## Crystals of space group P3m1 that contain selenium: band gap, volume per atom and density

We calculated the band gap, volume per atom and density of 12 crystals of space group P3m1 that contain selenium with PBE, using the unnamed plane-wave code. The results are shown in the table below. The mean atomic mass is not a result of the calculations. It follows directly from the chemical formula.

\begin{tabular}{lrrrr}
\hline
crystal & band gap (eV) & mean atomic mass (u) & volume per atom (Å³) & density (g/cm³) \\
\hline
HfIn2Se5 & 0.8 & 100 & 30.3 & 5.5 \\
Mg4Se & 0.0 & 35 & 30.7 & 1.9 \\
Zn2BeSe3 & 1.8 & 63 & 21.5 & 4.9 \\
ZnBe3Se & 0.0 & 34 & 13.9 & 4.1 \\
ZnBe2Se3 & 2.4 & 53 & 19.4 & 4.6 \\
HfTeSe5 & 0.0 & 100 & 28.5 & 5.8 \\
Cd4Se3S & 0.6 & 90 & 28.8 & 5.2 \\
Cd3Te2Se & 0.2 & 112 & 34.0 & 5.5 \\
Zn3BeSe4 & 1.6 & 65 & 22.0 & 4.9 \\
Be3Se2O & 1.3 & 33 & 13.9 & 4.0 \\
ZnBe3Se4 & 2.6 & 51 & 18.9 & 4.5 \\
Zn4Se3S & 1.2 & 66 & 22.7 & 4.9 \\
\hline
\end{tabular}

As a rule, crystals with a higher density also have a higher mean atomic mass, though the rule does not hold in every case. We can see an exception when we compare HfTeSe5 with Cd3Te2Se. HfTeSe5 has the higher density (5.8 g/cm³ against 5.5 g/cm³), and yet its mean atomic mass of 100 u is lower than the 112 u of Cd3Te2Se. Why is Cd3Te2Se the less dense of the two, even though its atoms are heavier? The answer is the room they take up. The volume per atom is 34.0 Å³ for Cd3Te2Se, against 28.5 Å³ for HfTeSe5. Density is the mean atomic mass divided by the volume per atom, so the extra room more than makes up for the heavier atoms. The density spans a range from 1.9 g/cm³ for Mg4Se up to 5.8 g/cm³ for HfTeSe5. These are the lowest and highest values in the table.